## Crystals of space group Pmm2 compared by density and volume per atom

The rows hold 7 crystals of space group Pmm2. Their density and volume per atom are calculated values, obtained with LDA in CP2K.

```
crystal     density (g/cm³)  volume per atom (Å³)
GaCu6Sb               9.229                 12.88
In2CuAg               9.118                 18.26
CaMgMn2Bi4            8.464                 24.77
SiSn                  4.749                 25.67
Ga4As2PN              4.716                 20.85
B4As2PN               3.377                 14.63
Al4As2PN              3.150                 19.95
```

Across these rows, density and volume per atom vary without a clear pattern. Density equals mean atomic mass over volume per atom. Mass in u, volume in Å³, times 1.6605: the result is in g/cm³.